On the minimum optical phonon frequency and bulk modulus of crystals of three elements

Calculations with PET-MAD-S 1.6 in UPET 0.3.1 yield the minimum optical phonon frequency and bulk modulus of 13 crystals of three elements, which the table collects. Only the mean atomic mass comes from the formula. It is not an outcome of the calculations.

| crystal | structure | min. optical phonon at Γ (cm⁻¹) | mean atomic mass (u) | bulk modulus (GPa) |
|---|---|---|---|---|
| TaNbC2 | P-3m1 | 122.90 | 74 | 240 |
| GaB2P3 | P3m1 | 113.04 | 31 | 126 |
| ZnBeS2 | P3m1 | 112.26 | 35 | 83 |
| Ti2VGe6 | C222 | 106.95 | 65 | 117 |
| HfSiGe | Fdd2 | 106.39 | 93 | 117 |
| Al7As6P | R3 | 104.74 | 48 | 70 |
| NbCu2Ir | P4/mmm | 96.42 | 103 | 184 |
| Al5As4P | I-4m2 | 76.37 | 47 | 70 |
| Sn4SeS7 | R3m | 61.72 | 65 | 46 |
| ZnCdCl4 | I-4 | 54.85 | 53 | 7 |
| ScCuTe2 | I-42d | 45.05 | 91 | 48 |
| Pt2Bi3Sb | R-3 | 43.63 | 190 | 94 |
| InAu3Ge4 | P-3m1 | 13.62 | 125 | 66 |

On the whole, a higher minimum optical phonon frequency goes with a higher bulk modulus. ZnBeS2 and NbCu2Ir depart from this pattern. The minimum optical phonon frequency is higher for ZnBeS2 (112.26 cm⁻¹) than for NbCu2Ir (96.42 cm⁻¹), yet the bulk modulus of ZnBeS2, at 83 GPa, is lower than the 184 GPa found for NbCu2Ir.

Likewise, Sn4SeS7 has the higher minimum optical phonon frequency when compared with Pt2Bi3Sb (61.72 cm⁻¹ against 43.63 cm⁻¹), but the bulk modulus of Sn4SeS7, 46 GPa, is lower than that of Pt2Bi3Sb, 94 GPa. With 122.90 cm⁻¹, TaNbC2 has the highest minimum optical phonon frequency of all, while the minimum optical phonon frequency of InAu3Ge4, 13.62 cm⁻¹, is the lowest in the table.